# Table of band gap and density for crystals with the rutile structure that contain fluorine

Calculated band gap and density are given below for 8 crystals with the rutile structure that contain fluorine. All values were obtained with PBE using the unnamed plane-wave code.

| crystal | band gap (eV) | density (g/cm³) |
|---|---|---|
| MgF2 | 6.83 | 3.0 |
| BaF2 | 6.08 | 4.0 |
| ZnF2 | 3.52 | 4.7 |
| CdF2 | 2.92 | 5.2 |
| Fe2F | 0.00 | 5.5 |
| PbF2 | 3.78 | 6.4 |
| WF2 | 0.00 | 8.6 |
| IrF2 | 0.00 | 9.4 |

Where the band gap is larger, the density is usually lower, although the relation is not strict. Compare PbF2 and CdF2: the band gap is larger for PbF2 (3.78 eV as opposed to 2.92 eV), yet the density of PbF2 is higher, at 6.4 g/cm³ against 5.2 g/cm³. IrF2 has the highest density in the table, at 9.4 g/cm³, while MgF2 has the lowest, at 3.0 g/cm³.

Measured volumes are generally a little smaller than those from PBE, so measured densities tend to be slightly higher.